# Calculated mean nearest-neighbour distance, band gap and lattice parameter c of crystals with the wurtzite structure

The following table contains calculated mean nearest-neighbour distance, band gap and lattice parameter c for 11 crystals with the wurtzite structure. All calculations used optB88-vdW and were run in VASP 6.6.1.

```
crystal	mean nearest-neighbour distance (Å)	band gap (eV)	c (Å)
BN	1.5666	5.399	4.22
BeO	1.6528	7.744	4.40
SiC	1.8936	2.447	5.08
GeC	2.0055	2.356	5.39
VN	1.8686	0.000	5.48
InN	2.1797	0.000	5.79
LiCl	2.3668	5.935	6.22
ZnS	2.3524	2.017	6.30
InP	2.5755	0.369	6.91
InAs	2.6738	0.000	7.18
PtGe	2.4955	0.000	8.39
```

On the whole, the mean nearest-neighbour distance tends to be larger where the lattice parameter c is larger. The trend does not hold for VN and SiC. The lattice parameter c is larger for VN (5.48 Å) than for SiC (5.08 Å), but the mean nearest-neighbour distance of VN, 1.8686 Å, is smaller than the 1.8936 Å of SiC. The mean nearest-neighbour distance rises steadily on going down the group in the series InN 2.1797 Å, InP 2.5755 Å, InAs 2.6738 Å.